**Data for crystals of space group I-4m2 that contain selenium: formation energy, lattice parameter a and density**

The table below lists the formation energy, lattice parameter a and density of 11 crystals of space group I-4m2 that contain selenium, as calculated with SevenNet-l3i5 in SevenNet. The mean atomic mass is included for reference. It is obtained from the formula, not from the calculations.

| crystal | formation energy (eV/atom) | a (Å) | density (g/cm³) | mean atomic mass (u) |
|---|---|---|---|---|
| GeBi2Se4 | -0.2475 | 5.863 | 6.783 | 115.2 |
| GeBi2Te2Se2 | -0.1557 | 6.101 | 7.044 | 129.1 |
| Zn4CdSe5 | -0.6928 | 4.115 | 5.143 | 76.9 |
| GeSb2Se4 | -0.1759 | 5.754 | 5.610 | 90.3 |
| Zn5Te4Se | -0.5225 | 4.316 | 5.372 | 91.6 |
| AgSbTeSe | -0.0624 | 5.993 | 6.854 | 109.1 |
| ZnHg2Te2Se | -0.2812 | 4.501 | 6.863 | 133.5 |
| Cd5Te4Se | -0.4990 | 4.629 | 5.460 | 115.1 |
| CdPbSeS | -0.5053 | 5.949 | 7.019 | 107.7 |
| Hg5Te4Se | -0.1759 | 4.664 | 7.410 | 159.2 |
| MgZn2Se3 | -0.8851 | 4.118 | 4.381 | 65.3 |

For most entries, a higher formation energy is accompanied by a larger lattice parameter a. Hg5Te4Se and CdPbSeS run against this tendency. Although Hg5Te4Se has the higher formation energy (-0.1759 eV/atom, compared with -0.5053 eV/atom for CdPbSeS), its lattice parameter a of 4.664 Å is smaller than the 5.949 Å of CdPbSeS.